Calculated quantities: distance to the site's neighbours and change in volume per atom. Set: 8 point defects in crystals that contain nitrogen. Method: PBEsol. Program: Quantum ESPRESSO.

| crystal | crystal structure | defect | mean distance to neighbours (Å) | change in volume (%) |
|---|---|---|---|---|
| TiNbN2 | I4_1/amd | 12.5% S | 2.405 | 7.20 |
| HfMoN2 | P-6m2 | Zr-doped, cell of 36 atoms | 2.316 | 0.17 |
| Y2Sc3N5 | C2/m | 25% Zr | 2.249 | -2.43 |
| Sc5AlN6 | P2/m | C-doped, cell of 24 atoms | 2.240 | 0.93 |
| ScAl3N4 | P3m1 | Cd-doped, cell of 32 atoms | 2.179 | 2.81 |
| Si3Sn3N8 | Pm | Al-doped, cell of 28 atoms | 1.906 | 2.13 |
| ZnGeN2 | P3m1 | 11.1% Al | 1.890 | 0.40 |
| BN | wurtzite | C-doped, cell of 36 atoms | 1.580 | 0.79 |

In this set of crystals, distance to the site's neighbours shows no clear dependence on change in volume per atom. The largest value of change in volume per atom is found for TiNbN2 with 12.5% S, the smallest for Y2Sc3N5 with 25% Zr. The two values are 7.20 % and -2.43 %.